PET-OMat-S calculations in UPET 0.3.1 gave the defect formation energy, maximum shift of a host atom and outward shift of the neighbours listed here for 9 point defects in crystals that contain tantalum.

| crystal | crystal structure | defect | defect formation energy (eV) | max. shift of a host atom (Å) | mean outward shift of neighbours (Å) |
|---|---|---|---|---|---|
| TaSi2 | P6_422 | Si vacancy, cell of 26 atoms | 1.770 | 0.1 | 0.0 |
| HfTaNbC3 | P3m1 | Hf-on-Nb antisite, cell of 24 atoms | -0.998 | 0.0 | 0.0 |
| TaNbN2 | P-3m1 | Ta vacancy, +1.2% biaxial strain in the (0001) plane, cell of 31 atoms | 0.923 | 0.1 | 0.1 |
| Ti3TaSi4 | Pmmm | Ti-on-Ta antisite, cell of 32 atoms | -0.606 | 0.0 | 0.0 |
| Ta2Nb2AsP3 | Cm | As-on-P antisite (site 2 of 3), cell of 24 atoms | 0.840 | 0.1 | 0.0 |
| TaCo2Ru | P4/mmm | Co vacancy, cell of 31 atoms | 1.950 | 0.1 | 0.0 |
| TaWSi4 | Cmmm | Si vacancy (next to 5 Si, 3 Ta and 2 W), cell of 35 atoms | 2.566 | 0.1 | 0.0 |
| TaMoN2 | P-3m1 | Ta-on-Mo antisite, cell of 36 atoms | -1.141 | 0.0 | 0.0 |
| TaNb2P3 | Cm | Nb vacancy (site 4 of 4), cell of 35 atoms | 3.654 | 0.1 | 0.0 |

The Nb vacancy in TaNb2P3 tops the table in defect formation energy with 3.654 eV, while the Ta-on-Mo antisite in TaMoN2 is at the bottom with -1.141 eV. On the whole, the defect formation energy is higher where the maximum shift of a host atom is larger.

The defects are neutral, and their energies are for atoms exchanged with the pure elements.